This table summarises the outward shift of the neighbours and maximum shift of a host atom of 8 point defects in crystals that contain tantalum. Each value comes from a PBEsol calculation run in VASP 6.6.1.

```
crystal	crystal structure	defect	mean outward shift of neighbours (Å)	max. shift of a host atom (Å)
TaNbRu6	P4/mmm	Ru vacancy (next to 4 Nb and 8 Ru), cell of 31 atoms	-0.009	0.028
Hf4TaC5	I4/m	Ta-on-Hf antisite, cell of 30 atoms	-0.036	0.039
TaWMo4P6	Pmm2	P vacancy (site 3 of 4), cell of 23 atoms	0.000	0.083
TaNbCu6Te8	P-42m	Ta-on-Cu antisite (site 2 of 3), cell of 32 atoms	0.102	0.106
Ti3TaSi4	Pmmm	Si vacancy (site 2 of 2), cell of 31 atoms	-0.029	0.115
Ta3AlC2	P6_3/mmc	C-on-Al antisite, cell of 48 atoms	-0.059	0.125
NaLiTaNbO6	R3	Li-on-Na antisite, cell of 40 atoms	-0.079	0.134
YTaSi2O8	I-4	O vacancy (site 1 of 2), cell of 23 atoms	-0.145	0.149
```

The Ta-on-Cu antisite in TaNbCu6Te8 tops the table for outward shift of the neighbours with 0.102 Å, while the O vacancy in YTaSi2O8 comes last with -0.145 Å. As a rule, though not in every case, the maximum shift of a host atom is smaller where the outward shift of the neighbours is larger. The tendency does not hold for the Ta-on-Cu antisite in TaNbCu6Te8 and the Ru vacancy in TaNbRu6. The outward shift of the neighbours is 0.102 Å for the Ta-on-Cu antisite in TaNbCu6Te8 and -0.009 Å for the Ru vacancy in TaNbRu6, while the maximum shift of a host atom is 0.106 Å and 0.028 Å respectively, so the maximum shift of a host atom of the Ta-on-Cu antisite in TaNbCu6Te8 is larger.